In the following table, 9 crystals of three elements are compared by their formation energies, as calculated with PBEsol in Quantum ESPRESSO 7.5. As a quantity determined by the formula, the mean atomic mass is not among the calculated results.

```json
[
  {"crystal": "Hg5Se2S3", "structure": "I-4m2", "mean atomic mass (u)": 125.71, "formation energy (eV/atom)": -0.18},
  {"crystal": "Nb2WMo2", "structure": "C2/m", "mean atomic mass (u)": 112.31, "formation energy (eV/atom)": -0.08},
  {"crystal": "Cr3Mo3Pb2", "structure": "R32", "mean atomic mass (u)": 107.28, "formation energy (eV/atom)": 0.52},
  {"crystal": "GaWN2", "structure": "P6_3/mmc", "mean atomic mass (u)": 70.39, "formation energy (eV/atom)": -0.20},
  {"crystal": "Ba2SnO4", "structure": "I4/mmm", "mean atomic mass (u)": 65.34, "formation energy (eV/atom)": -2.45},
  {"crystal": "Ga3As2P", "structure": "I-4m2", "mean atomic mass (u)": 65.00, "formation energy (eV/atom)": -0.34},
  {"crystal": "Al4CoIr", "structure": "Cmmm", "mean atomic mass (u)": 59.85, "formation energy (eV/atom)": -0.51},
  {"crystal": "YInN2", "structure": "P-4m2", "mean atomic mass (u)": 57.94, "formation energy (eV/atom)": -0.77},
  {"crystal": "Ti3NbSi8", "structure": "Pmm2", "mean atomic mass (u)": 38.43, "formation energy (eV/atom)": -0.63}
]
```

In most cases, a crystal with a higher mean atomic mass than another also has the higher formation energy of the two. Against this tendency, the formation energy of Hg5Se2S3 is lower than that of Cr3Mo3Pb2, -0.18 eV/atom as opposed to 0.52 eV/atom, even though Hg5Se2S3 has the higher mean atomic mass of the two (125.71 u as opposed to 107.28 u).

Similarly, Ba2SnO4 has a higher mean atomic mass than Al4CoIr (65.34 u and 59.85 u, respectively), whereas its formation energy is lower, at -2.45 eV/atom against -0.51 eV/atom for Al4CoIr. Although the mean atomic mass of Ba2SnO4 (65.34 u) is close to that of Ga3As2P (65.00 u), the two crystals differ markedly in formation energy, with -2.45 eV/atom and -0.34 eV/atom.